## Results for films that contain tin: surface energy, density of states near the Fermi level and work function

This table gives computed surface energy, density of states near the Fermi level and work function for 12 films that contain tin. The calculations used PBEsol as implemented in Quantum ESPRESSO 7.5.

```
crystal          crystal structure    film  surface energy (J/m²)  DOS within 0.2 eV of the Fermi level (states/eV per atom)  work function (eV)
ZnIrRuSn(110)                 P4mm   8.8 Å                    1.6                                                       0.83               4.800
PdPt2Sn6(10-10)              P-3m1   3.9 Å                    0.9                                                       0.48               4.559
Ni3Sn2Sb2(110)                C2/m  11.4 Å                    1.0                                                       0.48               4.499
CoCuSn2(11-20)               P-3m1   4.0 Å                    1.3                                                       0.90               4.483
AuSn4(001)                    Ccce   9.7 Å                    0.6                                                       0.45               4.404
Zn2Ni3Sn2(001)                C2/m   9.4 Å                    1.3                                                       0.55               4.367
Ti2HgSn(110)                  Pmmm   9.7 Å                    1.2                                                       1.10               4.309
Ti3Sn(001)                    Cmcm   7.0 Å                    1.8                                                       1.81               4.304
Nb2SnS(010)                   Imm2   7.1 Å                    1.8                                                       0.98               4.296
CoSn(10-10)                 P6/mmm   7.5 Å                    1.5                                                       0.94               4.239
HfSn(11-20)                   R-3m   9.6 Å                    1.3                                                       0.78               3.626
Ca2GaSn(010)                  Amm2   9.1 Å                    0.9                                                       0.45               3.024
```

In most cases, the crystals with a higher density of states near the Fermi level also have a higher surface energy. Compare Ti2HgSn(110) with ZnIrRuSn(110). The density of states near the Fermi level is higher for Ti2HgSn(110) (1.10 states/eV per atom against 0.83 states/eV per atom). The surface energy is lower for Ti2HgSn(110) (1.2 J/m² against 1.6 J/m²).